I computed the maximum zone-centre phonon frequency without LO shift, effective electron mass and minimum direct gap for 7 crystals that contain palladium with r2SCAN, using VASP, and collect the results in the following table. I obtained the mean atomic mass from the formula of each crystal, not from the calculations.

| crystal | structure | mean atomic mass (u) | max. phonon at Γ, no LO shift (cm⁻¹) | electron mass (mₑ) | minimum direct gap (eV) |
|---|---|---|---|---|---|
| HfPdSn | half-Heusler | 134.54 | 190.67 | 0.5 | 1.6 |
| BaPdTe | I4_1md | 123.78 | 153.26 | 0.1 | 0.5 |
| HfPdSi | half-Heusler | 104.33 | 268.67 | 0.7 | 1.8 |
| ScPdSb | half-Heusler | 91.05 | 215.68 | 0.8 | 1.3 |
| Cs2PdF6 | Fm-3m | 54.03 | 588.15 | 3.3 | 2.8 |
| K2PdCl4 | P4/mmm | 46.63 | 323.04 | 1.1 | 1.8 |
| K2PdF6 | Fm-3m | 33.18 | 607.72 | 2.0 | 2.6 |

In most cases, the crystal with the higher maximum zone-centre phonon frequency without LO shift also has the larger effective electron mass. The tendency does not hold for HfPdSi and ScPdSb: although the maximum zone-centre phonon frequency without LO shift of HfPdSi (268.67 cm⁻¹) is higher than that of ScPdSb (215.68 cm⁻¹), the effective electron mass of HfPdSi (0.7 mₑ) is smaller than that of ScPdSb (0.8 mₑ). In this table K2PdF6 has the highest maximum zone-centre phonon frequency without LO shift, 607.72 cm⁻¹, and BaPdTe the lowest, 153.26 cm⁻¹.